The table lists the Debye temperature, Young's modulus and volume per atom of 9 crystals of two elements. All values were calculated with LDA in CP2K.

| crystal | structure | elastic Debye temperature (K) | Young's modulus (GPa) | volume per atom (Å³) |
|---|---|---|---|---|
| VN | rock salt | 873 | 473.5 | 8.27 |
| GaN | rock salt | 733 | 400.8 | 9.28 |
| CuO | wurtzite | 290 | 63.0 | 10.77 |
| ZrC | rock salt | 725 | 436.0 | 12.44 |
| YAl3 | Cu3Au type | 527 | 163.2 | 18.20 |
| GeSn | zinc blende | 276 | 90.9 | 27.26 |
| La3Pb | Cu3Au type | 179 | 61.8 | 30.85 |
| HgTe | zinc blende | 139 | 39.5 | 33.94 |
| Cs2Te | antifluorite | 83 | 9.8 | 54.56 |

- The Debye temperature ranges from 83 K for Cs2Te to 873 K for VN.
- A tendency is seen between Debye temperature and Young's modulus. Where the Debye temperature is higher, the Young's modulus is mostly higher too.
- GaN is an exception. Its Debye temperature is higher than that of ZrC (733 K against 725 K). Yet its Young's modulus, 400.8 GPa, is lower than that of ZrC, 436.0 GPa.
- Averaged over the 3 crystals that have the rock-salt structure, the Debye temperature is 777 K. Averaged over the others, it is 249 K.

It is known that LDA usually gives slightly smaller volumes than measured. The densities are thus slightly too high.